### Band gap and formation energy of crystals of space group P4/mbm that contain oxygen

The table lists the band gap and formation energy of 12 crystals of space group P4/mbm that contain oxygen, calculated with PBEsol in GPAW 26.7.0. Unlike the other quantities, the mean atomic mass is obtained from the formula rather than from the calculations.

```
crystal    mean atomic mass (u)  band gap (eV)  formation energy (eV/atom)
NaNbO3                    32.78           1.64                      -2.569
SrTiO3                    36.70           1.85                      -3.235
SrZrO3                    45.37           3.24                      -3.375
SrNbO3                    45.70           0.00                      -2.949
Sr2NbRuO6                 46.52           0.00                      -2.496
SrRuO3                    47.34           0.00                      -1.867
AgNbO3                    49.75           0.79                      -1.884
Sr2HfTiO6                 49.76           2.00                      -3.313
NaTaO3                    50.39           2.25                      -2.676
Sr2ZrHfO6                 54.09           3.86                      -3.396
Sr2HfSnO6                 56.84           3.03                      -2.874
SrHfO3                    62.82           3.63                      -3.401
```

For the majority of entries, a higher formation energy is accompanied by a smaller band gap. NaNbO3 and SrNbO3 depart from this tendency. NaNbO3 has the higher formation energy (-2.569 eV/atom against -2.949 eV/atom), yet its band gap (1.64 eV) is larger than that of SrNbO3 (0.00 eV). Along SrTiO3 1.85 eV, SrZrO3 3.24 eV, SrHfO3 3.63 eV, where one element descends its group in the periodic table, every step raises the band gap.

It should be kept in mind that such calculations do not show whether every crystal listed can be made. Some have so far been described only on paper.